For 16 crystals of three elements, we calculated the Fermi velocity and density of states near the Fermi level with PBEsol in Elk 10.4.9, and the results are collected in the table below. The column of mean atomic masses follows from the composition alone and required no calculation.

```
crystal     structure  mean atomic mass (u)  mean Fermi velocity (×10⁵ m/s)  DOS within 0.2 eV of the Fermi level (states/eV per atom)
TmNiSb   half-Heusler                 116.5                             0.6                                                      3.210
TmNiAs   half-Heusler                 100.8                             0.6                                                      3.125
TaRhW2         P4/mmm                 162.9                             4.1                                                      1.017
TiNbAl2       Heusler                  48.7                             3.3                                                      1.014
Nb2SeS          P-6m2                  74.2                             4.6                                                      0.710
TiTaSi2          R-3m                  71.2                             4.1                                                      0.605
LiHfPd2       Heusler                  99.6                             5.9                                                      0.601
InAuSb2         P-4m2                 138.8                             6.9                                                      0.489
TiVC2            R-3m                  30.7                             4.2                                                      0.406
Al2CuAg         P-3m1                  56.3                            10.0                                                      0.386
AgPd2Bi       Heusler                 132.4                             7.6                                                      0.372
MgAgSn   half-Heusler                  83.6                            10.0                                                      0.350
Li2CdSn       Heusler                  61.2                             9.5                                                      0.328
CuAuSn2         P-3m1                 124.5                            11.3                                                      0.321
MgAgBi   half-Heusler                 113.7                             8.4                                                      0.214
MgAgSb   half-Heusler                  84.6                             7.2                                                      0.162
```

A mean Fermi velocity of 10.3 ×10⁵ m/s is found for the 3 crystals that contain tin, and one of 5.2 ×10⁵ m/s for all others. Across the table, Fermi velocity and density of states near the Fermi level broadly move in opposite directions. One departure from this trend involves Al2CuAg and MgAgSb: although the Fermi velocity of Al2CuAg is higher (10.0 ×10⁵ m/s versus 7.2 ×10⁵ m/s), its density of states near the Fermi level, 0.386 states/eV per atom, is higher than that of MgAgSb, 0.162 states/eV per atom.